Crystals of space group Fd-3m compared by volume per atom and minimum direct gap

The values of volume per atom and minimum direct gap in this table are calculated, not measured. They come from PBEsol runs in VASP for 7 crystals of space group Fd-3m.

| crystal | volume per atom (Å³) | minimum direct gap (eV) |
|---|---|---|
| Al2Si2O7 | 8.33 | 4.2 |
| Y2Ti2O7 | 11.54 | 2.8 |
| Lu2Sn2O7 | 12.23 | 2.7 |
| Sn2Sb2O7 | 13.20 | 2.2 |
| TaTlO3 | 15.07 | 1.2 |
| HfS2 | 22.05 | 0.4 |
| AgSbO3 | 13.63 | 0.1 |

Where the minimum direct gap is larger, the volume per atom is mostly smaller. Compare TaTlO3 with AgSbO3. The minimum direct gap of TaTlO3 is larger, at 1.2 eV versus 0.1 eV. Its volume per atom, at 15.07 Å³ versus 13.63 Å³, is larger all the same. The volume per atom ranges from 8.33 Å³ for Al2Si2O7 to 22.05 Å³ for HfS2.